**Effective hole mass, effective electron mass and band gap in a set of crystals that contain oxygen**

We calculated the effective hole mass, effective electron mass and band gap of 6 crystals that contain oxygen with LAK, using VASP 6.6.1. The results are summarized in the table. Structural relaxation was done beforehand, with r2SCAN.

```
crystal,structure,hole mass (mₑ),electron mass (mₑ),band gap (eV)
LaLuTaNbO8,P2,2.01,2.9,4.1
HfO2,P4_2/mnm,1.95,0.8,4.7
YScAl2O6,P2_1/c,1.29,0.6,4.1
Ba3In2S3O3,Imm2,1.13,0.4,1.2
Sr3HfTi2O9,P4/mmm,1.29,0.7,2.4
SrZrAl2O6,P4/mmm,0.83,0.7,2.2
```

The largest band gap in the table belongs to HfO2, at 4.7 eV, and the smallest to Ba3In2S3O3, at 1.2 eV. In most cases, a crystal whose effective hole mass is larger also has a larger band gap. One exception is LaLuTaNbO8. Its effective hole mass of 2.01 mₑ is larger than the 1.95 mₑ of HfO2, but its band gap, 4.1 eV, is smaller than that of HfO2, 4.7 eV.

Some of these crystals exist only on paper, and calculations of this kind do not show which of them can be made.